The table lists the density, mean nearest-neighbour distance, minimum direct gap and formation energy of 11 crystals of three elements. The values were calculated with PBEsol in VASP 6.6.1.

```
crystal          density (g/cm³)  mean nearest-neighbour distance (Å)  minimum direct gap (eV)  formation energy (eV/atom)
CdHgO2 (R-3m)               8.71                                2.069                    0.329                     -0.7338
ZnGeO3 (Pnma)               6.61                                1.921                    1.925                     -1.6007
Zr3SiO8 (Amm2)              5.56                                1.913                    3.515                     -3.1667
Ga6PN5 (P31m)               5.72                                1.982                    1.322                     -0.4849
Na3TaS4 (P-43m)             1.93                                2.482                    3.380                     -1.0696
CdPb5S6 (C2/m)              7.51                                2.817                    0.723                     -0.5378
TaAlO4 (P2_1)               7.67                                1.907                    3.057                     -2.9489
NaAgCl2 (P-3m1)             3.99                                2.754                    1.477                     -1.1237
Sc5InN6 (Cm)                4.37                                2.134                    1.795                     -1.6008
MgCrO4 (Cmcm)               3.21                                1.713                    2.411                     -2.2094
NaAsSe2 (R3m)               4.63                                2.773                    1.233                     -0.5073
```

Among these crystals, the mean nearest-neighbour distance is largest for CdPb5S6 and smallest for MgCrO4. The values are 2.817 Å and 1.713 Å. The table shows a tendency. The larger the mean nearest-neighbour distance, the higher the formation energy, in most cases. The tendency does not hold for NaAgCl2 and Ga6PN5. The mean nearest-neighbour distance of NaAgCl2 is larger: 2.754 Å against 1.982 Å. But its formation energy is lower: -1.1237 eV/atom against -0.4849 eV/atom. The mean nearest-neighbour distance is almost equal for ZnGeO3 (1.921 Å) and TaAlO4 (1.907 Å). The formation energy is not: -1.6007 eV/atom against -2.9489 eV/atom.